# Computed elastic constant C13 and density of crystals of four elements

The table lists the elastic constant C13 and density of 15 crystals of four elements. All values were calculated with SevenNet-0 in SevenNet 0.13.0.

```
crystal              C13 (GPa)  density (g/cm³)
NbCuWO6 (R3)                76              6.5
Mn2Fe3Ni4Pd (P4mm)         126              8.6
HfTa2CN2 (P3m1)            258             14.2
CaMnIrP2 (I-4m2)            91              7.5
Ba2TiNbSe6 (P-3m1)          21              5.5
GaIn4Bi3As2 (I-4m2)         34              6.4
Li2TaSbO6 (R3)              89              6.4
BaNbMnP2 (I-4m2)            55              5.6
AlGaCoRu (P4mm)            171              8.3
NbCrS2O10 (P4)               6              3.6
Lu2GaInO6 (P-6m2)          120              8.0
Ti2CdSnO6 (R3)              86              5.4
ScAl2RuO6 (R3)             116              5.0
BaNaTa2O6 (P4/mmm)          96              7.6
LuAl2GaO6 (R3)              99              6.4
```

In most cases, the elastic constant C13 is higher where the density is higher. This is a tendency, not a rule. Compare NbCuWO6 and ScAl2RuO6. NbCuWO6 has the higher density, 6.5 g/cm³ against 5.0 g/cm³. But its elastic constant C13 is lower, 76 GPa against 116 GPa. Mean density: 9.4 g/cm³ for the 3 crystals that contain tantalum, 6.4 g/cm³ for the others. HfTa2CN2 has the highest density in the table, 14.2 g/cm³. NbCrS2O10 has the lowest density, 3.6 g/cm³.